# Crystals of space group Cmcm: calculated formation energy, density and mean nearest-neighbour distance

We calculated the formation energy, density and mean nearest-neighbour distance of 12 crystals of space group Cmcm with LDA, using SIESTA 5.4.2, and the results are collected in the table. The mean atomic mass comes straight from the formula and is not an outcome of the calculations.

```
crystal   formation energy (eV/atom)  mean atomic mass (u)  density (g/cm³)  mean nearest-neighbour distance (Å)
CoSnH3                        −0.008                    36             6.36                                1.518
MnSnH3                         0.010                    35             6.63                                1.746
MgSiO3                        −3.171                    20             4.18                                1.836
Al2SnO5                       −2.771                    32             4.83                                1.877
Pb3SeO6                       −1.030                    80             7.23                                2.001
Zr2HfAlN                      −1.246                    80             8.10                                2.350
Ge2Te                          0.032                    91             5.59                                2.534
ZrGe2                         −0.706                    79             7.44                                2.665
Al3Sb2As                      −0.105                    67             5.22                                2.685
SnSe                          −0.475                    99             6.44                                2.743
PbSe                          −0.539                   143             8.71                                2.839
ZrPb2                         −0.142                   169            11.51                                3.066
```

The highest density in the table belongs to ZrPb2, at 11.51 g/cm³, and the lowest to MgSiO3, at 4.18 g/cm³. The density and the mean atomic mass tend to move together. A higher density usually comes with a higher mean atomic mass, but not in every case. One exception is MnSnH3 compared with Ge2Te. Although the density of MnSnH3 is higher, at 6.63 g/cm³ against 5.59 g/cm³, its mean atomic mass of 35 u is lower than the 91 u of Ge2Te. Density is the mean atomic mass over the volume per atom. The atoms of Ge2Te are heavier than those of MnSnH3, but the volume per atom is larger by more, 27.0 Å³ against 8.9 Å³, and so Ge2Te ends up less dense.